**Calculated values of Poisson's ratio, maximum zone-centre phonon frequency without LO shift and estimated Vickers hardness for crystals of space group Cm that contain phosphorus**

This brief records the Poisson's ratio, maximum zone-centre phonon frequency without LO shift and estimated Vickers hardness calculated for 7 crystals of space group Cm that contain phosphorus. All values came from PET-OMAD-S calculations run in UPET.

```
crystal    Poisson's ratio  max. phonon at Γ, no LO shift (cm⁻¹)  estimated Vickers hardness (GPa)
In4Sb2AsP           0.3050                                296.07                                 3
Al5BP6              0.2768                                602.79                                 7
GaB4P5              0.2088                                756.74                                15
Ga5AsP4             0.2544                                369.66                                 7
AlGaIn4P6           0.2903                                400.41                                 5
In5AsP4             0.2920                                332.10                                 5
Al5AsP4             0.2789                                430.94                                 6
```

Where the maximum zone-centre phonon frequency without LO shift was higher, the estimated Vickers hardness was usually higher too. Al5AsP4 (maximum zone-centre phonon frequency without LO shift 430.94 cm⁻¹, estimated Vickers hardness 6 GPa) and Ga5AsP4 (maximum zone-centre phonon frequency without LO shift 369.66 cm⁻¹, estimated Vickers hardness 7 GPa) did not fit: the crystal with the higher maximum zone-centre phonon frequency without LO shift had the lower estimated Vickers hardness.

The maximum zone-centre phonon frequency without LO shift was highest for GaB4P5, with 756.74 cm⁻¹, and lowest for In4Sb2AsP, with 296.07 cm⁻¹. Down one group of the periodic table, the maximum zone-centre phonon frequency without LO shift fell steadily: Al5AsP4 430.94 cm⁻¹, Ga5AsP4 369.66 cm⁻¹, In5AsP4 332.10 cm⁻¹. For the 4 entries that contain arsenic, the mean maximum zone-centre phonon frequency without LO shift came to 357.19 cm⁻¹. For the others it came to 586.65 cm⁻¹.